## Films that contain aluminium, calculated electron affinity, minimum direct gap and ionisation energy

In the table, 11 films that contain aluminium are given with their electron affinity, minimum direct gap and ionisation energy, which were obtained from HSE06@PBE calculations in GPAW. The calculations were done on structures that had previously been relaxed with LDA.

| crystal | crystal structure | film | electron affinity (eV) | minimum direct gap (eV) | ionisation energy (eV) |
|---|---|---|---|---|---|
| AlGa2P3(11-20) | P3m1 | 5.7 Å | 4.882 | 1.320 | 5.952 |
| Al3As2P(100) | I-4m2 | 7.9 Å | 3.999 | 2.363 | 5.889 |
| AlGaInAs3(11-20) | – | 8 Å, As at the surface | 3.769 | 2.007 | 5.455 |
| GaAlP2(11-20) | P3m1 | 9.6 Å | 3.696 | 2.659 | 6.082 |
| GaAl3As4(010) | Cm | 9.9 Å | 3.653 | 2.393 | 5.758 |
| AlIn2As2P(010) | Cm | 8.2 Å | 3.639 | 2.090 | 5.571 |
| Al2Ga3P5(010) | Cm | 3.8 Å | 3.451 | 2.960 | 6.228 |
| NbAlO4(010) | Cmmm | 6.5 Å | 3.356 | 4.930 | 8.285 |
| AlN(110) | zinc blende | 4.6 Å | 3.137 | 3.491 | 6.039 |
| Al3InO6(0001) | – | 9 Å, In at the surface | 2.111 | 3.525 | 5.635 |
| Al2O3(100) | C2/m | 22.7 Å | 1.804 | 6.551 | 8.065 |

The ionisation energy of NbAlO4(010), 8.285 eV, is the highest value in the table. At the other end, 5.455 eV is obtained for AlGaInAs3(11-20). Crystals with a larger minimum direct gap tend to have a higher ionisation energy as well. An exception is found for Al3InO6(0001) and AlGa2P3(11-20): the minimum direct gap of Al3InO6(0001) is larger (3.525 eV against 1.320 eV), yet its ionisation energy is lower (5.635 eV against 5.952 eV).